How films that contain oxygen compare in band gap, electron affinity and ionisation energy

Each of the 6 films that contain oxygen in this table comes with its band gap, electron affinity and ionisation energy, as calculated with HSE06+D3(BJ) in the unnamed code. Before these calculations, the structures had been relaxed with PBEsol.

```
crystal        crystal structure    film  band gap (eV)  electron affinity (eV)  ionisation energy (eV)
Li2VAlO4(100)               Pmmn  10.1 Å           2.99                     1.4                     4.4
Gd2O3(0001)                P-3m1   5.8 Å           4.84                     2.1                     6.9
ZrTiO4(100)               Pmn2_1   3.9 Å           5.93                     2.7                     8.7
Ag2O(111)                  Pn-3m  10.9 Å           1.47                     4.1                     5.5
SiO2(10-10)               P3_121   5.7 Å           5.14                     4.7                     9.9
BiVO4(100)                P4/nbm  11.2 Å           2.80                     5.0                     7.8
```

Of all the crystals here, ZrTiO4(100) has the largest band gap (5.93 eV) and Ag2O(111) the smallest (1.47 eV). A larger band gap mostly comes with a higher ionisation energy. Li2VAlO4(100) and Ag2O(111) go against this trend. Li2VAlO4(100) has the larger band gap (2.99 eV against 1.47 eV), yet its ionisation energy is lower, at 4.4 eV against 5.5 eV.